A look at mean nearest-neighbour distance, density and maximum zone-centre phonon frequency without LO shift in crystals of space group R3m

For 10 crystals of space group R3m, the mean nearest-neighbour distance, density and maximum zone-centre phonon frequency without LO shift listed here come from calculations with PET-MAD-S 1.6, carried out in UPET. Unlike the other columns, the mean atomic mass needs no calculation of this kind, since it comes straight from the formula.

```
crystal     mean nearest-neighbour distance (Å)  mean atomic mass (u)  density (g/cm³)  max. phonon at Γ, no LO shift (cm⁻¹)
B5P2N3                                    1.648                    16            3.239                                1162.1
VSiC2                                     1.905                    26            3.930                                 772.2
ZnSnN2                                    2.039                    53            6.493                                 657.8
BaTiO3                                    2.050                    47            5.941                                 524.0
AlIn4N5                                   2.074                    56            6.361                                 759.6
MgCdS2                                    2.474                    50            3.475                                 343.6
Ga6InSb7                                  2.666                    99            5.519                                 221.8
CdHgAsI                                   2.684                   129            6.322                                 206.3
Cd3Pt2Sn                                  2.739                   141           10.762                                 155.0
Rb2Li2AsBr                                2.979                    57            2.475                                 364.4
```

The highest maximum zone-centre phonon frequency without LO shift in the table belongs to B5P2N3, at 1162.1 cm⁻¹, while Cd3Pt2Sn sits at the other end with 155.0 cm⁻¹. In most cases, the crystals with the higher maximum zone-centre phonon frequency without LO shift turn out to be the ones with the lower mean atomic mass. The trend does not always hold. AlIn4N5 has a higher maximum zone-centre phonon frequency without LO shift than BaTiO3 (759.6 cm⁻¹ against 524.0 cm⁻¹), yet its mean atomic mass is higher: 56 u compared with 47 u. Among the 3 entries that contain nitrogen, the mean maximum zone-centre phonon frequency without LO shift is 859.8 cm⁻¹, while for the others it is 369.6 cm⁻¹.